### Phosphorus-doped crystals that contain selenium: distance to the site's neighbours and change in volume per atom

The table lists the distance to the site's neighbours and change in volume per atom of 12 phosphorus-doped crystals that contain selenium, calculated with PBE+D3(BJ) in VASP 6.6.1.

| crystal | crystal structure | defect | mean distance to neighbours (Å) | change in volume (%) |
|---|---|---|---|---|
| Se | P3_221 | P-doped, cell of 27 atoms | 2.318 | −3.1 |
| ZrHfSe2S2 | P3m1 | P-doped, cell of 24 atoms | 2.569 | −2.1 |
| Hf4TeSe6S | Pm | P-doped, cell of 24 atoms | 2.537 | −1.7 |
| W2SeS3 | Pmm2 | P-doped, cell of 24 atoms | 2.407 | −1.5 |
| Hf3Se2S4 | P-3m1 | P-doped, cell of 36 atoms | 2.558 | −1.4 |
| TiMoSe3S | P3m1 | P-doped, cell of 24 atoms | 2.416 | −1.3 |
| TaW2MoSe8 | Pmm2 | P-doped, cell of 24 atoms | 2.416 | −1.3 |
| Bi6TeSe5 | P3m1 | P-doped, cell of 36 atoms | 2.740 | −1.2 |
| ZrSe2 | CdI2 type | P-doped, +0.75% biaxial strain in the (0001) plane, cell of 27 atoms | 2.546 | −1.0 |
| GaInSeS | P-6m2 | P-doped, cell of 32 atoms | 2.362 | −0.9 |
| WMo3Se5S3 | P3m1 | P-doped, cell of 36 atoms | 2.417 | −0.7 |
| HfSe2 | CdI2 type | P-doped, −3% biaxial strain in the (0001) plane, cell of 27 atoms | 2.521 | −0.7 |

Within this table, change in volume per atom does not follow distance to the site's neighbours in any evident way. P-doped Hf4TeSe6S and P-doped HfSe2 have nearly equal distance to the site's neighbours (2.537 Å and 2.521 Å) but clearly different change in volume per atom (−1.7 % and −0.7 %).